## Density of states near the Fermi level, volume per atom and formation energy of crystals of space group Imm2

This table covers 9 crystals of space group Imm2. For each crystal it gives density of states near the Fermi level, volume per atom and formation energy. The values come from PBE calculations run in VASP.

| crystal | DOS within 0.2 eV of the Fermi level (states/eV per atom) | volume per atom (Å³) | formation energy (eV/atom) |
|---|---|---|---|
| MoSi2C3 | 0.447 | 11.35 | 0.22 |
| CoNiPt | 0.987 | 12.64 | -0.08 |
| TiVP2 | 0.915 | 14.41 | -0.91 |
| YHfFe2Co2 | 0.896 | 14.78 | -0.21 |
| TaNbMo2P4 | 0.490 | 15.22 | -0.81 |
| Hf2CoRu2Si4 | 0.436 | 15.83 | -0.45 |
| SrAl2Ga2 | 0.235 | 21.95 | -0.33 |
| GaIn2As2N | 0.109 | 22.41 | -0.03 |
| Ge9Sn | 0.041 | 25.03 | 0.02 |

- For Ge9Sn, the volume per atom is 25.03 Å³. No other crystal in the table reaches this value. At the other end, MoSi2C3 has the smallest volume per atom, 11.35 Å³.
- The data show an inverse tendency. A higher density of states near the Fermi level generally comes with a smaller volume per atom.
- TiVP2 and MoSi2C3 are an example of an exception. Although the density of states near the Fermi level of TiVP2 is higher, at 0.915 states/eV per atom against 0.447 states/eV per atom, its volume per atom is larger, at 14.41 Å³ against 11.35 Å³.

With PBE, calculated volumes usually come out slightly too large. This makes the densities slightly too low.